This table collects calculated band gap and density for 9 crystals that contain fluorine, obtained with PBEsol in GPAW 26.7.0.

| crystal | band gap (eV) | density (g/cm³) |
|---|---|---|
| Sr2Cu2SeOF2 (P4mm) | 0.4 | 5.833 |
| KRuF6 (R-3m) | 1.1 | 3.494 |
| PbIF (P4/nmm) | 1.8 | 7.476 |
| Rb2KScF6 (Fm-3m) | 6.5 | 3.362 |
| Y3SiGeF (Pmm2) | 0.0 | 4.686 |
| Cd3Br4F2 (I4/mmm) | 1.7 | 4.348 |
| Cs2MnF4 (I4/mmm) | 2.4 | 4.855 |
| Li4FeF7 (F-43m) | 1.7 | 2.428 |
| NaZnF3 (Pnma) | 3.7 | 4.121 |

The band gap ranges from 0.0 eV for Y3SiGeF to 6.5 eV for Rb2KScF6. The table shows no clear relation between the band gap and the density.